**Table of electron affinity, band gap and ionisation energy for films with (010) faces**

Listed below are 11 films with (010) faces with their electron affinity, band gap and ionisation energy. All values were computed with PBE using CP2K. All calculations use structures previously relaxed with PBEsol.

| crystal | crystal structure | film | electron affinity (eV) | band gap (eV) | ionisation energy (eV) |
|---|---|---|---|---|---|
| Al4AsP3(010) | Cm | 5.9 Å | 5.15 | 0.31 | 5.5 |
| Lu3InN4(010) | C2/m | 6.7 Å | 2.99 | 0.68 | 3.7 |
| GeSnO4(010) | Cmmm | 13.1 Å | 6.77 | 0.87 | 7.6 |
| Sc3InN4(010) | C2/m | 6.4 Å | 3.10 | 1.06 | 4.2 |
| Nb2O5(010) | Pmmn | 12.9 Å | 4.74 | 1.16 | 5.9 |
| Hg2SeS(010) | Cm | 4.3 Å | 3.97 | 1.52 | 5.5 |
| AlGaB2N4(010) | Cm | 4.2 Å | 3.93 | 1.53 | 5.5 |
| AlGaIn3As5(010) | Cm | 4.2 Å | 3.59 | 1.64 | 5.2 |
| BaSr4O5(010) | Immm | 7.8 Å | 1.11 | 2.18 | 3.3 |
| LaSbO4(010) | Pbcn | 12.9 Å | 2.48 | 2.62 | 5.1 |
| HfTiO4(010) | Pc | 14.2 Å | 4.82 | 2.67 | 7.5 |

Crystals with a larger electron affinity tend to have a higher ionisation energy. A deviation: Al4AsP3(010) has electron affinity 5.15 eV and ionisation energy 5.5 eV, while Nb2O5(010) has electron affinity 4.74 eV and ionisation energy 5.9 eV. Although the electron affinity of Al4AsP3(010) is larger, its ionisation energy is lower. Extremes of electron affinity: maximum 6.77 eV (GeSnO4(010)), minimum 1.11 eV (BaSr4O5(010)).